For this numerical experiment the formation energy and volume per atom of 17 crystals of three elements were calculated with PBEsol, using SIESTA, and the results are collected in the following table. No calculation was needed for the mean atomic mass, which is obtained directly from the chemical formula.

```
crystal   structure  mean atomic mass (u)  formation energy (eV/atom)  volume per atom (Å³)
MgSnO3          R-3                    38                       -2.24                  11.6
ZnCuO2          R3m                    40                       -0.98                  11.5
Sc4In3N7        R3m                    44                       -1.31                  11.9
GaInO3          R3c                    47                       -1.76                  11.2
Ti2AlCu        Pmmm                    47                       -0.23                  14.8
TiMo2N3        P2/m                    47                       -1.08                   9.8
W3MoO12        Amm2                    52                       -2.18                  14.0
GaIn7N8        Pmm2                    62                       -0.19                  15.3
AlCuAg         I4mm                    66                       -0.12                  14.2
Al2CuRu3     P4/mmm                    70                       -0.25                  13.0
Ba3Tl2O6     I4/mmm                    83                       -1.90                  18.5
TiTa3Co8       P3m1                    89                       -0.27                  12.1
Al4NiPt3         R3                    94                       -0.94                  14.0
VNiPt          C2/c                   102                       -0.45                  12.7
CuSnSb2         R3m                   106                        0.23                  29.4
La3InC        Pm-3m                   109                       -0.32                  28.0
ScHfSb       P4/nmm                   115                       -0.71                  22.3
```

The volume per atom of CuSnSb2, 29.4 Å³, is the largest in the set, whereas that of TiMo2N3, 9.8 Å³, is the smallest. Crystals with a larger volume per atom tend to have a higher mean atomic mass as well, although the trend is not strict.

Not all crystals follow the trend, as Ti2AlCu and TiTa3Co8 show. The volume per atom is larger for Ti2AlCu (14.8 Å³ versus 12.1 Å³), but the mean atomic mass of Ti2AlCu, 47 u, is lower than that of TiTa3Co8, 89 u. Although the volume per atom is almost identical for Sc4In3N7 (11.9 Å³) and TiTa3Co8 (12.1 Å³), their mean atomic mass differs markedly, at 44 u against 89 u.